Table of volume per atom and lattice parameter c: crystals of space group I2_12_12_1 that contain oxygen

Below are volume per atom and lattice parameter c of 6 crystals of space group I2_12_12_1 that contain oxygen, all computed with r2SCAN in VASP 6.6.1.

| crystal | volume per atom (Å³) | c (Å) |
|---|---|---|
| LaGeNO2 | 11.62 | 7.678 |
| InCuSiO4 | 12.26 | 7.724 |
| LaTiNO2 | 12.31 | 7.784 |
| LaHfNO2 | 13.80 | 8.074 |
| Hf3SnO8 | 13.82 | 11.230 |
| LaZrNO2 | 14.17 | 8.179 |

The largest volume per atom belongs to LaZrNO2 (14.17 Å³), the smallest to LaGeNO2 (11.62 Å³). By and large, the crystals with the larger lattice parameter c are also those with the larger volume per atom. Against this tendency, the lattice parameter c of Hf3SnO8 exceeds that of LaZrNO2 (11.230 Å against 8.179 Å), while its volume per atom is smaller: 13.82 Å³ against 14.17 Å³. In the series LaTiNO2 12.31 Å³, LaZrNO2 14.17 Å³, LaHfNO2 13.80 Å³, one element moves down its group, but the volume per atom neither rises nor falls all the way.